For this exercise we calculated the bulk modulus, maximum zone-centre phonon frequency without LO shift and density of 13 crystals that contain cadmium with SevenNet-l3i5, using SevenNet 0.13.0, and collected the results in the table. No calculation is behind the mean atomic mass. The formula of each crystal determines it.

| crystal | bulk modulus (GPa) | max. phonon at Γ, no LO shift (cm⁻¹) | mean atomic mass (u) | density (g/cm³) |
|---|---|---|---|---|
| Cd2AuPtPb2 (F222) | 52 | 150.1 | 171.9 | 11.8 |
| Zn2CdHg3Se6 (P3m1) | 46 | 189.7 | 109.9 | 6.5 |
| CdCu2SnTe4 (Ama2) | 42 | 168.7 | 108.6 | 5.8 |
| In2CdTe2Se2 (C2) | 22 | 180.7 | 107.9 | 5.3 |
| Zn4CdTe4Se (R3m) | 43 | 193.3 | 96.3 | 5.4 |
| ZnCd5Se3S3 (P3m1) | 50 | 265.7 | 80.0 | 4.9 |
| ZnCd5SeS5 (P2) | 54 | 275.5 | 72.2 | 4.7 |
| Zn2Cd2SeS3 (Cm) | 57 | 292.6 | 66.3 | 4.6 |
| MgCdW2O8 (P2) | 122 | 838.0 | 52.7 | 7.1 |
| MgIn4CdO8 (F-43m) | 134 | 585.6 | 51.7 | 6.2 |
| ZnCdSnO4 (Pmma) | 134 | 633.7 | 51.5 | 6.4 |
| ZnCdGeSnO6 (R3) | 143 | 611.9 | 46.5 | 6.5 |
| Li2ZnCdF6 (R3) | 53 | 432.1 | 30.6 | 4.3 |

In most cases, the crystal with the higher maximum zone-centre phonon frequency without LO shift also has the higher bulk modulus. A counterexample is found in Zn4CdTe4Se and Cd2AuPtPb2: 193.3 cm⁻¹ against 150.1 cm⁻¹ in maximum zone-centre phonon frequency without LO shift, so Zn4CdTe4Se has the higher maximum zone-centre phonon frequency without LO shift, but 43 GPa against 52 GPa in bulk modulus, so its bulk modulus is lower.

Another case that goes against the trend involves MgCdW2O8 and ZnCdGeSnO6. Although the maximum zone-centre phonon frequency without LO shift of MgCdW2O8 (838.0 cm⁻¹) is higher than that of ZnCdGeSnO6 (611.9 cm⁻¹), the bulk modulus of MgCdW2O8 (122 GPa) is lower than that of ZnCdGeSnO6 (143 GPa). Of the crystals in the table, ZnCdGeSnO6 has the highest bulk modulus, 143 GPa, and In2CdTe2Se2 has the lowest, 22 GPa. Among the crystals that contain oxygen, 4 in number, the bulk modulus averages 133 GPa. The other crystals average 47 GPa.